## Results for crystals that contain nickel: formation energy, Young's modulus and transverse speed of sound

The values in this table were calculated, not taken from elsewhere: formation energy, Young's modulus and transverse speed of sound for 18 crystals that contain nickel, from PET-OMat-S runs in UPET 0.3.1.

| crystal | formation energy (eV/atom) | Young's modulus (GPa) | transverse speed of sound (km/s) |
|---|---|---|---|
| In2NiAg (Heusler) | 0.04 | 44 | 1.308 |
| NiPd3Si8 (Pm-3m) | -0.24 | 32 | 1.441 |
| In4Ni (I4_1/a) | -0.05 | 48 | 1.550 |
| In2Ni2Cu (P3m1) | -0.05 | 82 | 1.893 |
| Ni4GeS8 (F-43m) | -0.23 | 51 | 2.131 |
| NiIr2RuSi8 (Cm) | -0.42 | 108 | 2.335 |
| Fe4Ni (Fmmm) | 0.00 | 156 | 2.679 |
| Al5CoNi2Rh2 (C2/m) | -0.78 | 146 | 2.815 |
| Ni2PtSi4 (R-3m) | -0.47 | 157 | 2.849 |
| MnFe4Co6Ni5 (Fmmm) | -0.01 | 192 | 2.941 |
| FeCo2Ni (Pmm2) | -0.01 | 211 | 3.045 |
| Al5Ni (P2/m) | -0.15 | 93 | 3.100 |
| Al3GaFeNi3 (P4mm) | -0.51 | 182 | 3.238 |
| Ni2Ru2Si3Ge (Pm) | -0.45 | 211 | 3.312 |
| Ta3NiC4 (Immm) | -0.18 | 370 | 3.328 |
| NiRu5 (Pmn2_1) | 0.07 | 382 | 3.586 |
| Co7NiSi8 (R3) | -0.60 | 285 | 4.098 |
| FeCoNi2B4 (Pmm2) | -0.30 | 323 | 4.156 |

NiRu5 had the highest Young's modulus in the table (382 GPa), and NiPd3Si8 had the lowest Young's modulus (32 GPa). There was a general tendency for a higher Young's modulus to go with a higher transverse speed of sound.

Fe4Ni and Al5Ni did not fit this. The Young's modulus of Fe4Ni was higher (156 GPa against 93 GPa), but its transverse speed of sound was lower, 2.679 km/s against 3.100 km/s. I split the table into the 3 crystals that contain indium and the remainder. The mean Young's modulus was 58 GPa for the first group and 193 GPa for the second.